This table holds calculated band gaps for 8 crystals of space group C2. The calculations used rev-vdW-DF2 and were run in CP2K 2026.2. For the structures, I used the result of a relaxation with PBEsol done before these runs. The mean atomic mass is fixed by the formula of each crystal, so it is not an output of the calculations.

```json
[
  {"crystal": "TiSi2O6", "band gap (eV)": 4.300, "mean atomic mass (u)": 22},
  {"crystal": "Si3GeO8", "band gap (eV)": 4.788, "mean atomic mass (u)": 24},
  {"crystal": "Si2GeO6", "band gap (eV)": 4.721, "mean atomic mass (u)": 25},
  {"crystal": "Si2SnO6", "band gap (eV)": 3.498, "mean atomic mass (u)": 30},
  {"crystal": "Ti4Si7Ge", "band gap (eV)": 0.000, "mean atomic mass (u)": 38},
  {"crystal": "ZrHfTi4N6", "band gap (eV)": 0.000, "mean atomic mass (u)": 45},
  {"crystal": "Al2In5N7", "band gap (eV)": 0.588, "mean atomic mass (u)": 52},
  {"crystal": "NiAuSn6Bi2", "band gap (eV)": 0.000, "mean atomic mass (u)": 139}
]
```

Crystals with a larger band gap mostly have a lower mean atomic mass. Against this trend, Al2In5N7 has a mean atomic mass of 52 u, which is higher than the 38 u of Ti4Si7Ge, although its band gap of 0.588 eV is larger than the 0.000 eV of Ti4Si7Ge. The mean band gap is 4.327 eV for the 4 crystals that contain oxygen and 0.147 eV for all other crystals in the table.